Listed are 6 crystals that contain oxygen and their minimum direct gaps. The calculations used RS-DDH and were carried out in VASP 6.6.1. The structures were relaxed with a different method, HSE06, before these calculations. The mean atomic mass is taken from the formula of each crystal. It is not a result of the calculations.

```
crystal,structure,mean atomic mass (u),minimum direct gap (eV)
Sr2TaAlO6,Fm-3m,48,5.8
HfSiO4,I4_1/amd,45,8.4
SiO2,P3_221,20,10.5
MgSnO3,R-3,38,5.8
SrSnO3,Pnma,51,4.4
La2MgTiO6,R-3,45,5.3
```

Crystals with a higher mean atomic mass tend to have a smaller minimum direct gap. Compare Sr2TaAlO6 with La2MgTiO6. With 48 u against 45 u, Sr2TaAlO6 has the higher mean atomic mass. Its minimum direct gap, however, is larger, at 5.8 eV against 5.3 eV. At one end of the minimum direct gap column stands SiO2 with 10.5 eV. At the other end stands SrSnO3 with 4.4 eV.